### Results for crystals of space group Pmmm: Debye temperature, density of states near the Fermi level and lattice parameter a

The following table contains calculated Debye temperature, density of states near the Fermi level and lattice parameter a for 8 crystals of space group Pmmm. The calculations were done with HSE06 in the unnamed code.

| crystal | elastic Debye temperature (K) | DOS within 0.2 eV of the Fermi level (states/eV per atom) | a (Å) |
|---|---|---|---|
| NiCuPd4Sn2 | 300.7 | 0.30 | 3.8694 |
| NiCuPdSn | 323.6 | 0.31 | 3.7830 |
| Ta3MoC4 | 633.2 | 0.32 | 3.1250 |
| ZrTa3C4 | 634.6 | 0.27 | 3.1772 |
| HfTa3C4 | 600.5 | 0.26 | 3.1710 |
| NiCuPdSb | 281.4 | 0.40 | 3.8422 |
| Al4CoNi2Ir | 513.8 | 0.23 | 2.8666 |
| InNiCuPd | 332.9 | 0.24 | 3.6373 |

Crystals with a higher Debye temperature tend to have a smaller lattice parameter a, although the trend is not without exceptions. The tendency does not hold for ZrTa3C4 and Al4CoNi2Ir. The Debye temperature of ZrTa3C4 is higher (634.6 K, against 513.8 K for Al4CoNi2Ir). Its lattice parameter a is larger (3.1772 Å, against 2.8666 Å). The mean Debye temperature is 309.6 K among the 4 crystals that contain palladium and 595.5 K among the others.

Whether all of these crystals can be prepared is not something these calculations show. Several exist only as hypothetical structures.